# Table of surface energy, ionisation energy and mean nearest-neighbour distance for films that contain phosphorus

Listed below are the surface energy, ionisation energy and mean nearest-neighbour distance of 6 films that contain phosphorus, each computed at the r2SCAN+D3(BJ)-ATM level with the unnamed plane-wave code.

| crystal | crystal structure | film | surface energy (J/m²) | ionisation energy (eV) | mean nearest-neighbour distance (Å) |
|---|---|---|---|---|---|
| BP(11-20) | R-3m | 9.7 Å | 2.3 | 5.5 | 1.819 |
| AlGaInP3(11-20) | P3m1 | 9.9 Å | 0.9 | 5.6 | 2.367 |
| Nb2AsP(010) | Pc | 9.6 Å | 2.2 | 4.0 | 2.504 |
| CsCd4P3(11-20) | R-3m | 10.9 Å | 0.6 | 4.1 | 2.699 |
| La5As4P(010) | Immm | 6.1 Å | 0.7 | 3.7 | 2.959 |
| BaNaP(10-10) | P-62m | 20.4 Å | 0.7 | 2.3 | 3.060 |

With 2.3 J/m², BP(11-20) showed the highest surface energy of all entries. At the other end, the surface energy of CsCd4P3(11-20) was 0.6 J/m². Crystals with a larger mean nearest-neighbour distance generally had a lower surface energy, although the trend was not strict. An exception was BaNaP(10-10), whose mean nearest-neighbour distance of 3.060 Å exceeded the 2.699 Å of CsCd4P3(11-20), while its surface energy of 0.7 J/m² was higher than the 0.6 J/m² of CsCd4P3(11-20).